Consider 11 films with (100) faces that contain germanium. For each of them, surface energy relative to the bulk and H2, electron affinity, ionisation energy and band gap were calculated with r2SCAN, using VASP, and the results are collected in the table.

| crystal | crystal structure | film | surface energy against bulk and H2 (J/m²) | electron affinity (eV) | ionisation energy (eV) | band gap (eV) |
|---|---|---|---|---|---|---|
| Ge(100) | P4_32_12 | 14.8 Å, H-capped | 0.4 | 3.8 | 5.04 | 1.23 |
| GeSn(100) | Pmna | 8.6 Å, H-capped | 0.3 | 3.8 | 4.60 | 0.84 |
| Si3GeSn2(100) | Imm2 | 6.1 Å, H-capped | 0.2 | 3.6 | 4.67 | 1.04 |
| SiGe3(100) | C2/m | 19.5 Å, H-capped | 0.3 | 3.6 | 4.52 | 0.90 |
| SiGe(100) | Iba2 | 6.8 Å, H-capped | 0.1 | 3.5 | 4.44 | 0.93 |
| SiGe4(100) | C2/m | 11.5 Å, H-capped | 0.5 | 3.4 | 4.70 | 1.26 |
| Si5Ge(100) | Imm2 | 7.8 Å, H-capped | 0.2 | 3.4 | 4.83 | 1.42 |
| SiGe5(100) | I-4m2 | 8.0 Å, H-capped | 0.3 | 3.2 | 4.59 | 1.43 |
| SiGe2(100) | C2/m | 5.9 Å, H-capped | 0.2 | 2.9 | 4.70 | 1.75 |
| Si2Ge3Sn(100) | Pmn2_1 | 4.0 Å, H-capped | 0.2 | 2.9 | 5.13 | 2.28 |
| GeSiC2(100) | P-4m2 | 11.0 Å, H-capped | -0.2 | 2.6 | 4.83 | 2.20 |

Next, set band gap against ionisation energy. On the whole, the crystals with a larger band gap are those with a higher ionisation energy. SiGe2(100) runs against this trend. Its band gap is larger than that of Ge(100) (1.75 eV against 1.23 eV), yet its ionisation energy is lower (4.70 eV against 5.04 eV). The ionisation energy ranges from 4.44 eV for SiGe(100) up to 5.13 eV for Si2Ge3Sn(100).